# Computed band gap and mean nearest-neighbour distance of single layers that contain oxygen

The band gap and mean nearest-neighbour distance in the following table are calculated values. They were obtained with revPBE in SIESTA for 17 single layers that contain oxygen.

```
crystal,band gap (eV),mean nearest-neighbour distance (Å)
PtO2,1.654,2.063
WMoS2O2,1.127,2.165
CuO,0.000,1.979
NiO,0.000,1.935
ZnO,1.167,2.031
WMoO4,1.100,2.045
WMoSO3,1.077,2.104
PbO,2.430,2.395
TaO2,0.000,2.093
MoO2,0.905,2.051
WMoS3O,1.295,2.257
SbBrO,1.718,2.532
V2Sn3O8,2.450,1.846
WO2,1.378,2.063
NbSeO,0.000,2.295
VBrO,0.000,2.169
NbSO,0.000,2.241
```

WMoS3O (mean nearest-neighbour distance 2.257 Å, band gap 1.295 eV) and NbSO (mean nearest-neighbour distance 2.241 Å, band gap 0.000 eV) show that two crystals with nearly equal mean nearest-neighbour distance can differ clearly in band gap. The mean nearest-neighbour distance and the band gap vary here without any evident relation to each other.